Films that contain palladium: surface energy and mean nearest-neighbour distance

I calculated the surface energy and mean nearest-neighbour distance of 15 films that contain palladium with MEAM, using LAMMPS, and put the results in the table below.

```
crystal       crystal structure    film  surface energy (J/m²)  mean nearest-neighbour distance (Å)
V4Pd5(001)               I4/mmm   3.7 Å                  2.281                                2.578
VPd3(100)                I4/mmm   5.7 Å                  2.181                                2.683
Co6Pd(100)                 C2/m  12.6 Å                  2.126                                2.458
Ti3Pd5(110)              P4/mmm   7.0 Å                  2.061                                2.667
Co3Pd2(110)              I4/mmm   3.7 Å                  2.011                                2.417
Co2Pd(10-10)          CdI2 type   4.6 Å                  1.954                                2.449
Ni5Pd2(100)                C2/m   8.0 Å                  1.946                                2.506
Ni4Pd(10-11)               R-3m   4.4 Å                  1.844                                2.460
Ni2Pd(100)                 Immm   4.0 Å                  1.760                                2.468
Fe3Pd(010)                 Cmmm   6.3 Å                  1.716                                2.497
Pd8Mo(110)               I4/mmm   5.8 Å                  1.660                                2.730
NiPd5(10-10)              P-3m1   7.2 Å                  1.616                                2.627
Ni3Pd(100)                 Pmmn   6.2 Å                  1.487                                2.535
NiPd(100)                  C2/m   4.3 Å                  1.467                                2.530
Cu5Pd(100)                 C2/m  12.7 Å                  1.021                                2.505
```

In this set, the mean nearest-neighbour distance and the surface energy don't seem to be connected in any obvious way. Of all the entries, V4Pd5(001) comes out with the highest surface energy (2.281 J/m²), while the lowest surface energy belongs to Cu5Pd(100) (1.021 J/m²). With a mean nearest-neighbour distance of 2.506 Å for Ni5Pd2(100) and 2.505 Å for Cu5Pd(100), the two are close, yet the surface energy comes out at 1.946 J/m² and 1.021 J/m².